**Calculated maximum shift of a host atom, defect formation energy and outward shift of the neighbours for point defects in crystals that contain titanium**

Each row of the table is one of 12 point defects in crystals that contain titanium, and the columns give the maximum shift of a host atom, defect formation energy and outward shift of the neighbours. All values come from calculations with PBE, run in VASP.

| crystal | crystal structure | defect | max. shift of a host atom (Å) | defect formation energy (eV) | mean outward shift of neighbours (Å) |
|---|---|---|---|---|---|
| HfTiSi4 | Amm2 | Hf-on-Ti antisite, cell of 30 atoms | 0.062 | 0.12 | 0.047 |
| Mg2TiO4 | Imma | O vacancy (next to 3 Mg and 1 Ti), cell of 27 atoms | 0.185 | 6.03 | 0.121 |
| TiTaAl3Ag | Amm2 | Ta vacancy, cell of 35 atoms | 0.134 | 0.80 | -0.055 |
| TiTaSi2C4 | P3m1 | Ta vacancy, cell of 31 atoms | 0.163 | 3.95 | 0.095 |
| TiNbSi4 | Amm2 | Ti-on-Nb antisite, cell of 30 atoms | 0.038 | -0.48 | -0.028 |
| ZrTiSi4 | F222 | Zr vacancy, cell of 35 atoms | 0.236 | 3.85 | -0.099 |
| ZrTiN2 | R-3m | Zr vacancy, cell of 27 atoms | 0.139 | 2.33 | 0.042 |
| BaTiO3 | P4mm | Ti-on-Ba antisite, cell of 30 atoms | 0.217 | 2.30 | -0.041 |
| TiTaNb2C4 | P2/m | Nb-on-Ti antisite, cell of 32 atoms | 0.026 | 0.74 | 0.023 |
| SrTiO3 | cubic perovskite | Sr-on-Ti antisite, cell of 35 atoms | 0.464 | 8.98 | 0.240 |
| Ti3WSi4 | Pmm2 | Si-on-Ti antisite (site 3 of 3), −0.5% biaxial strain in the (001) plane, cell of 32 atoms | 0.111 | 2.11 | -0.021 |
| Ba2ZrTiO6 | Fm-3m | Ba vacancy, cell of 39 atoms | 0.074 | 8.32 | 0.070 |

The maximum shift of a host atom ranges from 0.026 Å for the Nb-on-Ti antisite in TiTaNb2C4 to 0.464 Å for the Sr-on-Ti antisite in SrTiO3. There is a tendency, with some exceptions, for the defect formation energy to be higher in crystals where the maximum shift of a host atom is larger. Compare the Ti-on-Ba antisite in BaTiO3 with the Ba vacancy in Ba2ZrTiO6. Although the Ti-on-Ba antisite in BaTiO3 has the larger maximum shift of a host atom (0.217 Å, against 0.074 Å for the Ba vacancy in Ba2ZrTiO6), its defect formation energy of 2.30 eV is lower than the 8.32 eV of the Ba vacancy in Ba2ZrTiO6. The energies listed are for neutral defects. Atoms added or removed are exchanged with the pure elements.